The electron affinity, band gap and ionisation energy shown here for 10 films with (11-20) faces that contain arsenic come from PBE0@PBE calculations run in GPAW. The structures used here come from an earlier relaxation with PBE.

```
crystal,crystal structure,film,electron affinity (eV),band gap (eV),ionisation energy (eV)
Al2SbAs(11-20),R3m,6.3 Å,4.5,1.2,5.7
K2Sn2SbAs(11-20),P3m1,6.5 Å,2.5,1.4,3.9
CaCd2As2(11-20),P-3m1,8.9 Å,3.4,1.5,4.9
GaAlAs2(11-20),–,"10 Å, As at the surface",3.8,2.1,5.9
Al5Ga5As6P4(11-20),–,"10 Å, P at the surface",3.9,2.1,6.0
Ga3AlAs4(11-20),P3m1,6.1 Å,3.9,2.2,6.1
AlInAs2(11-20),R3m,8.4 Å,3.4,2.5,5.9
Ga2AsP(11-20),R3m,8.0 Å,3.4,2.5,5.9
Al2GaAsP2(11-20),P3m1,7.9 Å,3.7,2.6,6.2
AlIn2AsP2(11-20),P3m1,4.2 Å,3.0,3.2,6.3
```

On the whole, a higher ionisation energy goes along with a larger band gap in this table. Al5Ga5As6P4(11-20) and AlInAs2(11-20) go against the trend. With 6.0 eV against 5.9 eV, Al5Ga5As6P4(11-20) has the higher ionisation energy, yet its band gap of 2.1 eV is smaller than the 2.5 eV of AlInAs2(11-20). AlIn2AsP2(11-20) comes out on top for ionisation energy with 6.3 eV, while K2Sn2SbAs(11-20) sits at the bottom with 3.9 eV.